None of the values in this table are measured. The mean nearest-neighbour distance, minimum optical phonon frequency and maximum zone-centre phonon frequency without LO shift of these 10 crystals of four elements come from SevenNet-0 calculations carried out in SevenNet 0.13.0.

| crystal | structure | mean nearest-neighbour distance (Å) | min. optical phonon at Γ (cm⁻¹) | max. phonon at Γ, no LO shift (cm⁻¹) |
|---|---|---|---|---|
| LaLuPCl | R3m | 2.7734 | 92.91 | 302 |
| SrAs2H4O8 | P-1 | 1.3710 | -456.54 | 3279 |
| ScCuSn2O6 | Amm2 | 2.0145 | -114.56 | 731 |
| Ca2TaBiO6 | Pmm2 | 2.0649 | -146.62 | 793 |
| Sc3Ge2N3O4 | I-4m2 | 1.9757 | -265.14 | 948 |
| Ti3Nb2Cr3N8 | Pm | 2.0581 | 38.09 | 629 |
| HfNbPb2O6 | I4mm | 2.1467 | -34.90 | 700 |
| Mg2CdWO6 | Imm2 | 1.9672 | -76.98 | 808 |
| Zr4Hf2P5C | P3m1 | 2.5598 | 57.09 | 427 |
| RuWMoO9 | P4mm | 1.8563 | -191.88 | 967 |

Here mean nearest-neighbour distance and maximum zone-centre phonon frequency without LO shift tend to go in opposite directions: where the mean nearest-neighbour distance is larger, the maximum zone-centre phonon frequency without LO shift is mostly lower. A counterexample is Ca2TaBiO6, which has a larger mean nearest-neighbour distance than ScCuSn2O6 (2.0649 Å against 2.0145 Å) and still a maximum zone-centre phonon frequency without LO shift that is higher (793 cm⁻¹ against 731 cm⁻¹). If we sort the table by mean nearest-neighbour distance, LaLuPCl comes out on top with 2.7734 Å and SrAs2H4O8 at the bottom with 1.3710 Å. Whenever the phonon table shows a negative frequency, keep in mind that it is really an imaginary one. Its presence means that this form of the structure is not stable.